# Table of density and mean nearest-neighbour distance for crystals that contain titanium

The density and mean nearest-neighbour distance of 15 crystals that contain titanium were calculated with PET-MAD-S 1.6 in UPET and are tabulated below.

```
crystal       structure  density (g/cm³)  mean nearest-neighbour distance (Å)
NaLi2TiCuSe4      P-42m             3.47                                 2.50
Ti4AlSnC2         P-6m2             5.20                                 2.32
BaSrTi2O6          Amm2             5.56                                 2.08
ZrTi            WC type             5.59                                 3.04
TiNiSi             Pnma             5.73                                 2.39
TiPdSi2          P2_1/m             5.85                                 2.43
Ti3Al2Mo3C4       P-3m1             5.94                                 2.22
Ti2MoCN2           Imm2             6.49                                 2.11
TiTl2CdTe4        I-42m             6.84                                 2.88
TiMoN2             Imm2             7.27                                 2.15
Ti2TaAl10W3        P4mm             7.39                                 2.71
TiRe3Te4S4          R3m             7.88                                 2.48
TiPd          CsCl type             8.14                                 2.73
Ti2Nb3Mo3          Pmm2             8.17                                 2.75
Ti3Al2W3C4        P-3m1             8.91                                 2.22
```

The table shows no clear relation between density and mean nearest-neighbour distance. Of the crystals listed, ZrTi has the largest mean nearest-neighbour distance (3.04 Å) and BaSrTi2O6 the smallest mean nearest-neighbour distance (2.08 Å). The density of BaSrTi2O6 (5.56 g/cm³) is close to that of ZrTi (5.59 g/cm³), while the mean nearest-neighbour distance is 2.08 Å and 3.04 Å respectively.